The following table gives the Debye temperature and Young's modulus of 11 crystals of space group Pmma. The values are results of PET-OMAD-S calculations carried out in UPET 0.3.1.

| crystal | elastic Debye temperature (K) | Young's modulus (GPa) |
|---|---|---|
| OsRe | 401 | 481.9 |
| ZrTaN2 | 553 | 394.6 |
| VPt | 394 | 310.0 |
| TaPt | 312 | 286.1 |
| NbPt | 341 | 260.7 |
| CaZrIr4 | 309 | 220.0 |
| Ti2TaVMo2 | 319 | 140.9 |
| SiGe | 404 | 113.0 |
| CdAu | 167 | 67.1 |
| MgCd | 204 | 41.8 |
| Se | 174 | 35.0 |

Sorting the table by Debye temperature shows the Young's modulus increasing for the most part. The tendency fails for SiGe relative to TaPt: the Debye temperature is higher for SiGe (404 K, as against 312 K), whereas the Young's modulus is lower (113.0 GPa, as against 286.1 GPa). The Young's modulus ranges from 35.0 GPa for Se to 481.9 GPa for OsRe.